The table lists band gap, electron affinity and ionisation energy for 13 films with (110) faces. All values were calculated at the HSE06 level with VASP. Input structures: relaxed with PBEsol.

\begin{tabular}{lrrrrr}
\hline
crystal & crystal structure & film & band gap (eV) & electron affinity (eV) & ionisation energy (eV) \\
\hline
ScInN2(110) & P4/mmm & 9.1 Å & 0.96 & 3.3 & 4.3 \\
HgTe(110) & zinc blende & 6.9 Å & 1.42 & 3.9 & 5.3 \\
YScN2(110) & P4/mmm & 4.7 Å & 1.41 & 1.9 & 3.3 \\
ScAlN2(110) & P4/mmm & 12.9 Å & 2.36 & 1.9 & 4.3 \\
AgCl(110) & rock salt & 15.4 Å & 2.44 & 4.1 & 6.5 \\
PbSnS2(110) & P4/mmm & 8.8 Å & 0.58 & 3.3 & 3.9 \\
AlAs(110) & zinc blende & 12.0 Å & 1.66 & 4.2 & 5.8 \\
AlCuTe2(110) & I-42d & 4.2 Å & 2.51 & 3.5 & 6.0 \\
SrO(110) & rock salt & 9.1 Å & 2.62 & 1.3 & 3.9 \\
BeTe(110) & zinc blende & 6.0 Å & 1.84 & 4.1 & 5.9 \\
CaH2(110) & fluorite & 11.4 Å & 1.75 & 1.7 & 3.4 \\
InN(110) & zinc blende & 8.8 Å & 1.19 & 4.7 & 5.8 \\
Pb2SeS(110) & P4mm & 9.2 Å & 1.34 & 3.4 & 4.7 \\
\hline
\end{tabular}

Crystals with a larger electron affinity tend to have a higher ionisation energy. YScN2(110) departs from the tendency relative to SrO(110): electron affinity 1.9 eV against 1.3 eV, ionisation energy 3.3 eV against 3.9 eV. Its ionisation energy is thus lower although its electron affinity is larger. The 3 crystals that contain scandium have a mean ionisation energy of 4.0 eV. For the others, the mean is 5.1 eV.